Static permittivity and volume per atom of crystals that contain oxygen

For 18 crystals that contain oxygen, the static permittivity and volume per atom were calculated with PBE. The calculations were done in Quantum ESPRESSO. The table shows the results. The mean atomic mass column was not calculated. It comes from the formula of each crystal.

| crystal | structure | mean atomic mass (u) | static relative permittivity | volume per atom (Å³) |
|---|---|---|---|---|
| Y2O3 | R-3c | 45.2 | 16.9 | 14.8 |
| TeO2 | P4_32_12 | 53.2 | 25.1 | 15.8 |
| ZnBeO2 | P3m1 | 26.6 | 10.3 | 9.5 |
| HfO2 | P4_2/mnm | 70.2 | 26.9 | 12.7 |
| La2MgTiO6 | R-3 | 44.6 | 75.5 | 12.4 |
| Al2O3 | R3m | 20.4 | 14.3 | 9.4 |
| KLi6BiO6 | R-3m | 27.6 | 10.9 | 11.0 |
| SrTiO3 | R3m | 36.7 | 108.5 | 12.3 |
| Mg3ZnO4 | Pmmm | 25.3 | 14.4 | 9.8 |
| Al2O3 | R-3 | 20.4 | 10.0 | 9.3 |
| MgSiO3 | R-3 | 20.1 | 10.0 | 9.1 |
| HfSi2O6 | C2 | 36.7 | 4.9 | 16.1 |
| MgZn3O4 | Amm2 | 35.6 | 8.6 | 12.8 |
| LaBO3 | P2_1/m | 39.5 | 18.8 | 13.1 |
| LaAlO3 | Imma | 42.8 | 29.0 | 11.2 |
| MgSiO3 | C2/c | 20.1 | 7.1 | 11.2 |
| LuAlO3 | R3c | 50.0 | 16.5 | 10.2 |
| MgZn3O4 | Pm-3m | 35.6 | 24.3 | 10.0 |

Most crystals with a higher mean atomic mass also show a higher static permittivity. This does not have to hold for every pair. One exception can be seen when HfSi2O6 is compared with Al2O3 (R3m). HfSi2O6 has the higher mean atomic mass, 36.7 u against 20.4 u. But its static permittivity is lower, 4.9 against 14.3. In mean atomic mass, Y2O3 and La2MgTiO6 are very close, at 45.2 u and 44.6 u. In static permittivity, they are far apart, at 16.9 and 75.5.